## Defect formation energy and density of states near the Fermi level, computed for point defects in crystals that contain titanium

This table contains 14 point defects in crystals that contain titanium with their defect formation energy and density of states near the Fermi level, calculated with r2SCAN in GPAW.

| crystal | crystal structure | defect | defect formation energy (eV) | DOS within 0.4 eV of the Fermi level (states/eV per atom) |
|---|---|---|---|---|
| Ti3Co3Si2Ge | P-62m | Ge-on-Si antisite, cell of 27 atoms | 0.51 | 0.646 |
| Ti2NbMoN4 | P-3m1 | Mo vacancy, cell of 31 atoms | 2.55 | 0.607 |
| Ti2NbAl9 | C2/m | Al vacancy (site 2 of 4), cell of 23 atoms | 2.96 | 0.490 |
| HfTiNb2Si4 | R3m | Nb vacancy (site 1 of 2), cell of 31 atoms | 2.15 | 0.470 |
| TiNbAl6 | C2/m | Al vacancy (next to 8 Al, 2 Nb and 2 Ti), cell of 23 atoms | 2.56 | 0.454 |
| HfTiTa2Si8 | Pm | Ta-on-Si antisite (site 3 of 8), cell of 24 atoms | 1.49 | 0.401 |
| TiAl6Mo | C2/m | Mo-on-Al antisite (next to 8 Al, 2 Mo and 2 Ti), cell of 24 atoms | 1.45 | 0.384 |
| TiAl4Cu | Cmmm | Al vacancy (site 3 of 5), cell of 23 atoms | 0.65 | 0.380 |
| ZrTi2N3 | P-3m1 | Zr-on-Ti antisite, cell of 24 atoms | 0.16 | 0.363 |
| TiMoC2 | R-3m | Ti-on-Mo antisite, cell of 28 atoms | -2.06 | 0.339 |
| TiSi2 | Cmcm | Si vacancy (8-fold site), cell of 29 atoms | 0.43 | 0.310 |
| HfTiC2 | R-3m | Hf vacancy, cell of 27 atoms | 9.20 | 0.268 |
| ZrTiCN | P4/mmm | Ti vacancy, cell of 31 atoms | 4.18 | 0.222 |
| HfTiCN | R3m | Ti vacancy, cell of 27 atoms | 5.43 | 0.189 |

Density of states near the Fermi level: maximum 0.646 states/eV per atom for the Ge-on-Si antisite in Ti3Co3Si2Ge, minimum 0.189 states/eV per atom for the Ti vacancy in HfTiCN. No clear dependence of defect formation energy on density of states near the Fermi level is apparent in these data. Crystals that contain carbon (4 entries) have a mean density of states near the Fermi level of 0.255 states/eV per atom, the others one of 0.451 states/eV per atom.

The defects are neutral. Their energies refer to atoms exchanged with the pure elements.